## Elastic constant C12, minimum optical phonon frequency and volume per atom of crystals of three elements

We calculated the elastic constant C12, minimum optical phonon frequency and volume per atom of 10 crystals of three elements with PBE+D3, using CP2K, and collected the results in the table below.

```
crystal          C12 (GPa)  min. optical phonon at Γ (cm⁻¹)  volume per atom (Å³)
Al2PN (R3m)             70                            154.7                15.048
Al3As2P (P3m1)          46                             68.1                22.269
Al2SbAs (R3m)           35                             60.7                26.329
In2BP3 (I-4m2)          33                             50.1                20.523
HgPbSe2 (R3m)           28                             15.5                32.316
Ca3PbO (Pm-3m)          26                            101.3                22.640
GaInS2 (P6_3mc)         26                            -58.0                24.173
BiSbSe3 (R3m)           22                             48.7                28.165
Ca4BiAs (I4mm)          17                             68.0                30.033
K4HI3 (P4/mmm)          11                           -173.8                40.688
```

Ordering the crystals by rising volume per atom puts them roughly in order of falling elastic constant C12. Al2SbAs and Ca3PbO run the other way. The volume per atom of Al2SbAs, at 26.329 Å³, is larger than the 22.640 Å³ of Ca3PbO, yet the elastic constant C12 of Al2SbAs is higher, at 35 GPa against 26 GPa. Likewise, HgPbSe2 has a larger volume per atom than BiSbSe3, at 32.316 Å³ against 28.165 Å³, and still a higher elastic constant C12, at 28 GPa against 22 GPa. Of all entries, Al2PN has the highest elastic constant C12 (70 GPa) and K4HI3 the lowest elastic constant C12 (11 GPa).

The table lists imaginary frequencies as negative numbers. A structure with one of them is not stable in this form.